### Table of calculated outward shift of the neighbours, density of states near the Fermi level and maximum shift of a host atom for point defects in crystals that contain silver

For 9 point defects in crystals that contain silver, the outward shift of the neighbours, density of states near the Fermi level and maximum shift of a host atom were calculated with PBE using the unnamed plane-wave code. The results are collected in the following table.

```
crystal	crystal structure	defect	mean outward shift of neighbours (Å)	DOS within 0.4 eV of the Fermi level (states/eV per atom)	max. shift of a host atom (Å)
Li2MgZnAg4	R-3m	Li-on-Mg antisite, cell of 32 atoms	0.0	0.306	0.06
Cu8Ag3AuSn4	Cm	Au-on-Ag antisite (next to 2 Ag, 1 Au, 5 Cu and 4 Sn), cell of 32 atoms	0.0	0.303	0.07
AgSe	zinc blende	Se-on-Ag antisite, cell of 32 atoms	0.0	0.778	0.06
AlAg6Sn	Pmm2	Ag vacancy (site 3 of 4), cell of 31 atoms	0.0	0.307	0.13
Al2CuAg	P2/m	Ag vacancy, cell of 31 atoms	-0.1	0.361	0.09
Cu3AgPt	R3m	Pt vacancy, cell of 34 atoms	0.0	0.374	0.07
CaAg4Bi2	R-3m	Ca-on-Bi antisite, cell of 28 atoms	0.1	0.225	0.58
Ag3Au3Sn2	Amm2	Au-on-Sn antisite (site 1 of 2), cell of 32 atoms	0.0	0.288	0.10
TiZn3AgP4	P-43m	Ti-on-P antisite, cell of 36 atoms	0.4	0.204	2.23
```

Of the crystals in the table, the Se-on-Ag antisite in AgSe has the highest density of states near the Fermi level at 0.778 states/eV per atom, and the Ti-on-P antisite in TiZn3AgP4 the lowest at 0.204 states/eV per atom. In general, the maximum shift of a host atom is smaller where the density of states near the Fermi level is higher, with some exceptions. Not every pair follows the trend, however. The Ag vacancy in AlAg6Sn has a higher density of states near the Fermi level than the Au-on-Ag antisite in Cu8Ag3AuSn4, with 0.307 states/eV per atom compared with 0.303 states/eV per atom, but its maximum shift of a host atom of 0.13 Å is larger than the 0.07 Å of the Au-on-Ag antisite in Cu8Ag3AuSn4.